Table of minimum optical phonon frequency, volume per atom, maximum zone-centre phonon frequency without LO shift and density: crystals of space group P-3m1

This table holds the minimum optical phonon frequency, volume per atom, maximum zone-centre phonon frequency without LO shift and density of 7 crystals of space group P-3m1, calculated with AM05 in VASP 6.6.1.

```
crystal    min. optical phonon at Γ (cm⁻¹)  volume per atom (Å³)  max. phonon at Γ, no LO shift (cm⁻¹)  density (g/cm³)
GaInCu2O4                            42.46                 12.34                                 719.1            6.316
Al3Ru2                              156.13                 15.21                                 376.4            6.183
Al3Pd2                              149.44                 15.75                                 341.7            6.196
Cd2PbSe2S                            49.47                 23.46                                 208.2            7.339
Rb2PtC2                              34.95                 26.41                                1784.6            4.905
Rb2PdC2                              35.94                 26.50                                1817.3            3.776
Cs2PtC2                              24.80                 29.06                                1787.2            5.542
```

Cd2PbSe2S has the highest density in the table, 7.339 g/cm³, and Rb2PdC2 has the lowest density, 3.776 g/cm³. On the whole, the maximum zone-centre phonon frequency without LO shift is lower where the density is higher.

An exception is GaInCu2O4: its density is higher than that of Al3Ru2 (6.316 g/cm³ against 6.183 g/cm³), yet its maximum zone-centre phonon frequency without LO shift is higher (719.1 cm⁻¹ against 376.4 cm⁻¹). Mean density: 4.741 g/cm³ for the 3 crystals that contain carbon, 6.508 g/cm³ for the others.